The table holds calculated distance to the site's neighbours and change in volume per atom of 8 lutetium-doped crystals. Method: PET-MAD-S 1.6. Program: UPET.

```
crystal,crystal structure,defect,mean distance to neighbours (Å),change in volume (%)
LiInAg2,Heusler,"Lu-doped, cell of 32 atoms",3.04,2.2
MoP,WC type,"Lu-doped, cell of 36 atoms",2.56,1.8
ScB2,P6/mmm,"Lu-doped, cell of 54 atoms",2.55,0.6
CdS,zinc blende,"Lu-doped, cell of 32 atoms",2.55,0.5
YB6,Pm-3m,"Lu-doped, cell of 56 atoms",3.01,0.1
Sr2ScBiO6,R-3,"Lu-doped, cell of 40 atoms",2.27,-0.3
YGe3,Cmcm,"Lu-doped, cell of 32 atoms",3.01,-0.7
SrCu4As2,R-3m,"Lu-doped, cell of 28 atoms",3.21,-3.0
```

Lu-doped LiInAg2 has the largest change in volume per atom in the table, 2.2 %. The smallest change in volume per atom belongs to Lu-doped SrCu4As2, with -3.0 %. The distance to the site's neighbours varies without clear relation to the change in volume per atom.